I computed the maximum gap near the Fermi level, maximum atomic spin moment and defect formation energy for 8 gallium vacancies with r2SCAN, using VASP, and collect the results in the following table.

| crystal | crystal structure | defect | max. gap near the Fermi level (eV) | max. spin moment of an atom (μB) | defect formation energy (eV) |
|---|---|---|---|---|---|
| Lu3GaO6 | R-3 | Ga vacancy (site 2 of 2), cell of 39 atoms | 4.3 | 0.251 | 9.95 |
| Ga3AlN4 | P3m1 | Ga vacancy (site 2 of 3), cell of 31 atoms | 0.8 | 0.551 | 7.13 |
| NaGaSe2 | I4/mcm | Ga vacancy, cell of 31 atoms | 1.6 | 0.398 | 4.65 |
| Ga2O3 | R-3c | Ga vacancy, cell of 39 atoms | 2.7 | 0.552 | 4.48 |
| AlGa2N3 | Imm2 | Ga vacancy, cell of 29 atoms | 1.7 | 0.494 | 7.36 |
| LaGaO3 | R-3c | Ga vacancy, cell of 29 atoms | 4.1 | 0.395 | 9.48 |
| Ga2NiS4 | – | Ga vacancy, sheet, cell of 27 atoms | 0.5 | 1.244 | 4.09 |
| Al3GaO6 | R3 | Ga vacancy, cell of 39 atoms | 4.8 | 0.561 | 9.38 |

Among these crystals, the maximum gap near the Fermi level of the Ga vacancy in Al3GaO6 is largest, at 4.8 eV, while that of the Ga vacancy in Ga2NiS4 is smallest, at 0.5 eV. Crystals with a higher defect formation energy mostly have a larger maximum gap near the Fermi level as well. I note an exception in the Ga vacancy in Ga3AlN4 and the Ga vacancy in Ga2O3: the Ga vacancy in Ga3AlN4 has the higher defect formation energy (7.13 eV, against 4.48 eV for the Ga vacancy in Ga2O3), while its maximum gap near the Fermi level of 0.8 eV is smaller than the 2.7 eV of the Ga vacancy in Ga2O3.